# Crystals that contain cadmium, with calculated band gap, mean nearest-neighbour distance and formation energy

For 8 crystals that contain cadmium, the band gap, mean nearest-neighbour distance and formation energy were calculated with PBE+D3 in CP2K and collected in the table below. Mean atomic masses were taken from the composition given by each formula and were not part of the calculated results.

```
crystal         structure  band gap (eV)  mean nearest-neighbour distance (Å)  formation energy (eV/atom)  mean atomic mass (u)
MgCd2Te3            I-4m2          1.187                                2.821                     -0.5545                105.32
Cd2CuSnO4            P4mm          0.000                                2.139                     -0.8067                 58.88
CdBi2S4             I-42d          0.938                                2.642                     -0.4900                 94.09
Zn2Cd2SeS3           Amm2          1.006                                2.418                     -0.7713                 66.34
CdPbTe2              P3m1          0.587                                2.906                     -0.3768                143.70
Cd3P2               Pn-3m          0.000                                2.690                      0.1779                 79.84
Zn5CdS6              P3m1          1.582                                2.347                     -0.8766                 52.64
Ba3Mg2CdB3O9F3         R3          3.518                                1.776                     -2.7966                 38.40
```

The table showed a tendency for crystals of larger band gap to have a lower formation energy. Compared with Cd2CuSnO4, CdBi2S4 had a larger band gap, 0.938 eV against 0.000 eV, but a higher formation energy, -0.4900 eV/atom against -0.8067 eV/atom, contrary to the tendency.

PBE+D3 usually gives band gaps smaller than those measured, and this was expected to apply here as well. Calculations of this kind did not show whether all of these crystals can be made, and some of them exist only on paper.